# Minimum direct gap, electron affinity and ionisation energy across films with (010) faces that contain phosphorus

Below are 11 films with (010) faces that contain phosphorus. For each, minimum direct gap, electron affinity and ionisation energy were computed with WC in GPAW. PBEsol was used for the relaxation that preceded these calculations.

| crystal | crystal structure | film | minimum direct gap (eV) | electron affinity (eV) | ionisation energy (eV) |
|---|---|---|---|---|---|
| Ga3SbAsP(010) | Imm2 | 8.1 Å | 0.6 | 3.96 | 4.60 |
| GaIn2P3(010) | Imm2 | 18.2 Å | 1.0 | 4.06 | 5.07 |
| In3SbAsP(010) | Imm2 | 10.9 Å | 0.5 | 4.04 | 4.58 |
| GaIn2As2P(010) | Cm | 6.2 Å | 0.9 | 4.59 | 5.01 |
| Al2Ga3AsP4(010) | Cm | 5.8 Å | 0.7 | 5.11 | 5.46 |
| Al2GaP3(010) | Imm2 | 17.4 Å | 1.6 | 4.49 | 5.55 |
| AlGaInP3(010) | Cm | 7.9 Å | 1.5 | 4.09 | 5.42 |
| Al2GaIn2P5(010) | Cm | 4.0 Å | 2.1 | 3.65 | 5.63 |
| AlGaPN(010) | Cm | 7.0 Å | 1.0 | 3.88 | 4.88 |
| Ga2InP3(010) | Imm2 | 11.8 Å | 1.4 | 4.46 | 5.29 |
| GaInAsP(010) | Pm | 18.3 Å | 0.9 | 4.10 | 5.01 |

Minimum direct gap and ionisation energy go together, as a rule. A larger minimum direct gap mostly comes with a higher ionisation energy. AlGaPN(010) and Al2Ga3AsP4(010) go against this. AlGaPN(010) has the larger minimum direct gap (1.0 eV against 0.7 eV) but the lower ionisation energy (4.88 eV against 5.46 eV). The largest minimum direct gap belongs to Al2GaIn2P5(010) (2.1 eV), and the smallest minimum direct gap to In3SbAsP(010) (0.5 eV). The crystals that contain arsenic, 5 of them, have a mean minimum direct gap of 0.7 eV. For those that do not, it is 1.4 eV.